Consider the following 11 crystals of space group R-3m. Their maximum atomic spin moments were calculated using GPAW 26.7.0 at the PBE level, and the results are given in the table. All geometries were taken from earlier relaxations with PBEsol. The mean atomic mass column is obtained from the formula alone, not from the computed results.

```
crystal       mean atomic mass (u)  max. spin moment of an atom (μB)
Co3Sn2Se2                       82                              0.30
TiOF                            28                              0.81
Cs4NiAs2Cl12                    61                              1.41
Fe6PdSn4                        83                              2.06
Li4NbCo3O8                      27                              2.66
FeS                             44                              2.67
FeSe                            67                              2.74
Cs2LiCoF6                       45                              3.09
Mn2TeO                          63                              3.70
MnTe                            91                              3.90
MnS                             43                              3.96
```

The maximum atomic spin moment does not follow the mean atomic mass in any obvious way here. Splitting the table, the mean maximum atomic spin moment is 3.85 μB for the 3 crystals that contain manganese and 1.97 μB for the remaining ones.